# Table of bulk modulus and minimum optical phonon frequency for crystals of space group Pm

Calculated bulk modulus and minimum optical phonon frequency are given here for 10 crystals of space group Pm. The method is PET-OMat-S, and the program is UPET 0.3.1. The column of mean atomic mass needs no calculation. The formula fixes it.

```
crystal      mean atomic mass (u)  bulk modulus (GPa)  min. optical phonon at Γ (cm⁻¹)
HfW3Si3Ge                   110.9                 196                             93.8
Co3IrSi4                     60.2                 191                            132.1
CoPt2RuSi4                   82.8                 187                             84.2
Ni3IrSi4                     60.1                 176                            121.5
Al4Ni3Pt                     59.9                 154                            101.6
Ni2Pd2PtSi3                  76.2                 146                             72.5
NiPd3Si3Ge                   66.9                 139                             93.3
MgCdCo2O4                    39.8                 111                             62.5
Ga3As3N8                     39.0                  90                             71.3
Cd4Te2SeS                   102.0                  40                             25.0
```

Where the bulk modulus is higher, the minimum optical phonon frequency is usually higher too. One exception is HfW3Si3Ge. Its bulk modulus of 196 GPa exceeds the 176 GPa of Ni3IrSi4. Its minimum optical phonon frequency, 93.8 cm⁻¹, is nevertheless lower than the 121.5 cm⁻¹ of Ni3IrSi4. Whether these crystals can all be made is not shown by such calculations. Some are purely hypothetical.